# Calculated defect formation energy and maximum shift of a host atom of point defects in crystals that contain carbon

Below are defect formation energy and maximum shift of a host atom for 15 point defects in crystals that contain carbon. These are calculated values, obtained with MACE-MPA-0 in MACE.

| crystal | crystal structure | defect | defect formation energy (eV) | max. shift of a host atom (Å) |
|---|---|---|---|---|
| Ti3NbCN3 | R3m | N-on-C antisite, cell of 32 atoms | −1.410 | 0.029 |
| K2PtC2 | P-3m1 | O interstitial, cell of 31 atoms | −1.284 | 0.523 |
| Al3InC3 | P-6m2 | Al-on-In antisite, cell of 28 atoms | −0.554 | 0.211 |
| Sc2SeC | R3m | C vacancy, cell of 27 atoms | −0.353 | 0.320 |
| Zr3HfCN3 | R3m | Hf-on-Zr antisite (site 3 of 3), cell of 32 atoms | −0.175 | 0.028 |
| Ti2NbCN2 | P3m1 | C vacancy, cell of 23 atoms | 0.957 | 0.096 |
| Si7SnC8 | F-43m | C vacancy (next to 3 Si and 1 Sn), cell of 31 atoms | 1.613 | 0.454 |
| HfMoCN | P-6 | Mo vacancy (3-fold site), cell of 35 atoms | 1.981 | 0.411 |
| Zr2Hf2C3N | R3m | C vacancy (next to 6 Hf), cell of 31 atoms | 2.011 | 0.084 |
| Hf2CN | R-3m | C vacancy, cell of 27 atoms | 2.148 | 0.079 |
| ZrTaC2 | R-3m | N interstitial, cell of 29 atoms | 2.584 | 0.299 |
| Ti2C | Fd-3m | Ti vacancy, cell of 23 atoms | 3.189 | 0.082 |
| Zr2Al4C5 | R-3m | Al-on-Zr antisite, cell of 44 atoms | 3.430 | 0.048 |
| ZrTa5C6 | P-3m1 | C interstitial, cell of 37 atoms | 4.111 | 0.401 |
| C | diamond | C interstitial, cell of 33 atoms | 7.746 | 0.610 |

The defect formation energy ranges from −1.410 eV for the N-on-C antisite in Ti3NbCN3 to 7.746 eV for the C interstitial in C. The defect formation energy does not follow the maximum shift of a host atom in any clear way in these data.

Defect energies are given for neutral defects. Atoms are exchanged with the pure elements.